## Films with (010) faces: electron affinity and minimum direct gap

The following table collects calculated electron affinity and minimum direct gap for 6 films with (010) faces. We obtain them with WC in Quantum ESPRESSO. r2SCAN provides the relaxed crystal structures that these calculations start from.

| crystal | crystal structure | film | electron affinity (eV) | minimum direct gap (eV) |
|---|---|---|---|---|
| Mg2TaN3(010) | C2/m | 13.9 Å | 4.317 | 0.3 |
| OsP2(010) | Pnnm | 5.9 Å | 4.931 | 0.4 |
| Ga2InAs3(010) | Imm2 | 18.7 Å | 4.338 | 0.5 |
| Cd2HgTe2S(010) | Imm2 | 6.7 Å | 4.204 | 1.0 |
| Ta2O5(010) | Cmmm | 6.5 Å | 3.719 | 3.0 |
| ZnWO4(010) | P2/c | 11.4 Å | 4.192 | 3.2 |

- Of all entries, OsP2(010) has the largest electron affinity, at 4.931 eV, and Ta2O5(010) the smallest electron affinity, at 3.719 eV.
- Crystals with a larger minimum direct gap mostly have a smaller electron affinity.
- The tendency does not hold for OsP2(010) and Mg2TaN3(010). Although OsP2(010) has a larger minimum direct gap (0.4 eV against 0.3 eV), its electron affinity is larger than that of Mg2TaN3(010) (4.931 eV against 4.317 eV).